Calculated mean nearest-neighbour distance and surface energy of films that contain niobium

The table lists the mean nearest-neighbour distance and surface energy of 14 films that contain niobium, calculated with SevenNet-0 in SevenNet.

\begin{tabular}{lrrrr}
\hline
crystal & crystal structure & film & mean nearest-neighbour distance (Å) & surface energy (J/m²) \\
\hline
TiNb(100) & Cmmm & 8.2 Å & 2.764 & 2.186 \\
Ta6Nb(10-10) & R-3 & 10.6 Å & 2.762 & 2.427 \\
NbW(010) & Cmmm & 11.4 Å & 2.729 & 2.694 \\
NbAl3(100) & I4/mmm & 9.6 Å & 2.716 & 1.522 \\
Nb2Al(11-20) & P6\_3/mmc & 9.3 Å & 2.708 & 2.024 \\
NbSi2(11-20) & P6\_422 & 6.4 Å & 2.549 & 1.607 \\
TaNbAsP(100) & Imm2 & 5.0 Å & 2.509 & 1.936 \\
TiNbSi4(010) & P2\_1/m & 7.1 Å & 2.459 & 1.429 \\
Zr2NbN3(10-10) & P-3m1 & 11.0 Å & 2.179 & 1.850 \\
NbN(10-10) & NiAs type & 10.3 Å & 2.177 & 1.157 \\
Nb5CN4(110) & I4/m & 19.7 Å & 2.132 & 1.002 \\
NbVC2(110) & P4/mmm & 6.5 Å & 2.103 & 1.476 \\
HfNb2O6(001) & P4\_2/mnm & 13.4 Å & 2.015 & 1.029 \\
Nb2CrCN2(010) & Imm2 & 4.3 Å & 1.985 & 0.814 \\
\hline
\end{tabular}

The largest mean nearest-neighbour distance in the table belongs to TiNb(100) (2.764 Å), the smallest to Nb2CrCN2(010) (1.985 Å). The mean nearest-neighbour distance mostly follows the surface energy. A crystal whose surface energy is higher usually also has a larger mean nearest-neighbour distance. Compare TaNbAsP(100) and NbAl3(100): the surface energy of TaNbAsP(100) is higher (1.936 J/m² against 1.522 J/m²), while its mean nearest-neighbour distance of 2.509 Å is smaller than the 2.716 Å of NbAl3(100).